The mean nearest-neighbour distance and surface energy of films that contain carbon from calculation

The table lists the mean nearest-neighbour distance and surface energy of 8 films that contain carbon. All values were calculated with PET-OMAD-S+D3(BJ) in UPET.

| crystal | crystal structure | film | mean nearest-neighbour distance (Å) | surface energy (J/m²) |
|---|---|---|---|---|
| Al4C3(11-20) | R-3m | 6.7 Å | 1.9432 | 2.40 |
| HfSiC2(11-20) | P3m1 | 5.0 Å | 1.9353 | 2.21 |
| TiSiC2(11-20) | P3m1 | 6.4 Å | 1.8747 | 2.55 |
| BaCSNCl(010) | P2_1/m | 4.6 Å | 1.9337 | 0.36 |
| HfC(110) | zinc blende | 5.4 Å | 2.1090 | 2.43 |
| TiSi3C4(11-20) | P3m1 | 4.7 Å | 1.8340 | 2.89 |
| Al2CS(11-20) | R3m | 6.9 Å | 1.9859 | 1.58 |
| ZnCN2(110) | I-42d | 6.2 Å | 1.3898 | 0.47 |

TiSi3C4(11-20) has the highest surface energy of the table, 2.89 J/m². BaCSNCl(010) has the lowest, 0.36 J/m². In this table, the surface energy does not follow the mean nearest-neighbour distance in any clear way.